## A table of calculated lattice parameter a and transverse speed of sound for crystals with the cubic perovskite structure

Calculations with PBE in CP2K gave the lattice parameter a and transverse speed of sound for 12 crystals with the cubic perovskite structure, which are tabulated below.

<table>
<tr><th>crystal</th><th>a (Å)</th><th>transverse speed of sound (km/s)</th></tr>
<tr><td>CsPbI3</td><td>6.44</td><td>1.24</td></tr>
<tr><td>CsPbCl3</td><td>5.76</td><td>1.58</td></tr>
<tr><td>SrHfS3</td><td>4.97</td><td>2.89</td></tr>
<tr><td>SrPbO3</td><td>4.31</td><td>2.93</td></tr>
<tr><td>HfPbO3</td><td>4.14</td><td>3.00</td></tr>
<tr><td>HfGeO3</td><td>4.08</td><td>3.28</td></tr>
<tr><td>SrTaO3</td><td>4.05</td><td>3.28</td></tr>
<tr><td>BaRuO3</td><td>4.07</td><td>3.50</td></tr>
<tr><td>ZrGeO3</td><td>4.14</td><td>3.70</td></tr>
<tr><td>SrHfO3</td><td>4.13</td><td>3.71</td></tr>
<tr><td>SrSnO3</td><td>4.13</td><td>3.81</td></tr>
<tr><td>SrTiO3</td><td>3.95</td><td>4.71</td></tr>
</table>

The extremes of the lattice parameter a were 6.44 Å for CsPbI3 and 3.95 Å for SrTiO3. Across the table, the lattice parameter a mostly decreased where the transverse speed of sound increased.

The comparison of SrHfO3 with SrTaO3 ran counter to this: a transverse speed of sound of 3.71 km/s against 3.28 km/s came with a lattice parameter a of 4.13 Å against 4.05 Å, so the lattice parameter a of SrHfO3 was larger. A mean lattice parameter a of 4.11 Å was found for the 9 crystals that contain oxygen, and one of 5.72 Å for the rest.